Crystals of space group R3 compared by effective electron masses

Using CP2K 2026.2 at the LDA level, we computed the effective electron masses of 14 crystals of space group R3. The table collects these results. Before the calculations, all structures were relaxed with a different method, PBE. Mind that the mean atomic mass was not calculated in the same sense as the other columns: it is fixed by the chemical formula.

| crystal | mean atomic mass (u) | electron mass (mₑ) |
|---|---|---|
| GaIn3O6 | 51 | 0.14 |
| Mg5ZnSe6 | 55 | 0.15 |
| AlIn3O6 | 47 | 0.18 |
| AlGa3O6 | 33 | 0.26 |
| Al2GaInO6 | 33 | 0.28 |
| ScAlGa2O6 | 31 | 0.36 |
| Sc2AlGaO6 | 28 | 0.60 |
| Mg4Ti2SiGeO12 | 24 | 1.38 |
| AlFe2BiO6 | 44 | 1.63 |
| Ti2MnCdO6 | 36 | 2.05 |
| LaFe2BiO6 | 56 | 2.19 |
| ScAl3O6 | 22 | 2.47 |
| ZrTiNi2O6 | 35 | 2.48 |
| AlFeBi2O6 | 60 | 4.23 |

Sorting the crystals by mean atomic mass does not bring any order into the effective electron mass. No crystal in the table exceeds AlFeBi2O6 in effective electron mass (4.23 mₑ), and none falls below GaIn3O6 (0.14 mₑ).